Computed values for crystals of space group I-4m2: effective hole mass and elastic constant C44

This table collects the calculated effective hole mass and elastic constant C44 of 8 crystals of space group I-4m2. All values come from LDA calculations carried out in CP2K 2026.2.

| crystal | hole mass (mₑ) | C44 (GPa) |
|---|---|---|
| Al5As2P3 | 0.299 | 60 |
| AlGa2As3 | 0.128 | 57 |
| Al2GaP3 | 0.292 | 66 |
| Al2InP3 | 0.280 | 56 |
| AlGa2Sb3 | 0.082 | 42 |
| Sc2AlN3 | 3.787 | 72 |
| Al2InSbP2 | 0.210 | 48 |
| Al2BAs2P | 0.267 | 70 |

Of the crystals listed, Sc2AlN3 has the highest elastic constant C44 (72 GPa) and AlGa2Sb3 the lowest elastic constant C44 (42 GPa). Where the effective hole mass is larger, the elastic constant C44 is generally higher too. Compare Al5As2P3 with Al2BAs2P: the effective hole mass is 0.299 mₑ for Al5As2P3 and 0.267 mₑ for Al2BAs2P, so larger for Al5As2P3, whereas the elastic constant C44 of Al5As2P3, 60 GPa, is lower than that of Al2BAs2P, 70 GPa.